## Computed change in volume per atom and distance to the site's neighbours across point defects in crystals that contain oxygen

This brief covers 18 point defects in crystals that contain oxygen. Their change in volume per atom and distance to the site's neighbours were calculated with vdW-DF-cx, run in SIESTA.

```
crystal,crystal structure,defect,change in volume (%),mean distance to neighbours (Å)
SrBi2O4,C2/m,12.5% S,14.440,2.56
Zn3AlInO6,R3m,16.7% Cl,12.860,2.61
Ag2O,Pn-3m,"Cl-doped, cell of 24 atoms",7.238,2.43
KLaTi2O6,P4/mmm,8.33% Cl,5.831,2.37
Cd4SiGeO8,P3m1,12.5% F,3.549,1.69
TiSiO4,I-4,"Al-doped, cell of 24 atoms",3.035,1.77
NbVMoO8,Cm,12.5% F,1.595,2.10
Ba2TiRuO6,P4/mmm,8.33% H,1.296,2.10
CdCu2SnO4,C2/m,12.5% Zn,1.177,1.89
SrTiO3,Imma,8.33% F,1.123,2.11
ScGaCu2O4,P-3m1,"Ti-doped, cell of 32 atoms",1.057,2.05
Ta2O5,Cmmm,5% N,0.586,1.94
MgZn3O4,Pm,16.7% Al,0.535,1.83
MgRh2O4,spinel,"Ir-doped, cell of 28 atoms",0.444,2.07
Ca3SnO,Pm-3m,"Bi-doped, cell of 40 atoms",0.312,3.43
TaIrO4,Pmn2_1,"V-doped, cell of 24 atoms",-1.443,2.02
La2O3,Ia-3,"Sc-doped, cell of 40 atoms",-2.506,2.20
SnO,P4/nmm,12.5% Sb,-3.454,2.17
```

The change in volume per atom of SrBi2O4 with 12.5% S is the largest in the table, at 14.440 %, and that of SnO with 12.5% Sb the smallest, at −3.454 %. Sorting by change in volume per atom does not bring the distance to the site's neighbours into any clear order.